**On the maximum gap near the Fermi level and maximum atomic spin moment of point defects in crystals that contain oxygen**

The table below lists the maximum gap near the Fermi level and maximum atomic spin moment of 6 point defects in crystals that contain oxygen, as calculated with WC in GPAW 26.7.0. Relaxation of the crystal structures had been carried out beforehand with PBE.

```
crystal     crystal structure                                                                                 defect  max. gap near the Fermi level (eV)  max. spin moment of an atom (μB)
YTaO4                    C2/m                                                                                 25% Hf                                3.71                               0.3
SiO2                       P1                                                             As-doped, cell of 24 atoms                                2.58                               0.3
Ta3VO10                  Amm2                                              O vacancy (site 5 of 6), cell of 27 atoms                                1.99                               0.9
ZrHf2MoO8                Amm2                                              O vacancy (site 4 of 6), cell of 23 atoms                                1.46                               2.4
MgZn2O3                  P3m1  Zn vacancy (site 2 of 2), +0.75% biaxial strain in the (0001) plane, cell of 23 atoms                                1.34                               0.3
Mg3Zn2CdO6                 Pm                                             Zn vacancy (site 2 of 2), cell of 23 atoms                                1.29                               0.3
```

The maximum atomic spin moment and the maximum gap near the Fermi level did not appear to be related in any clear way for these crystals.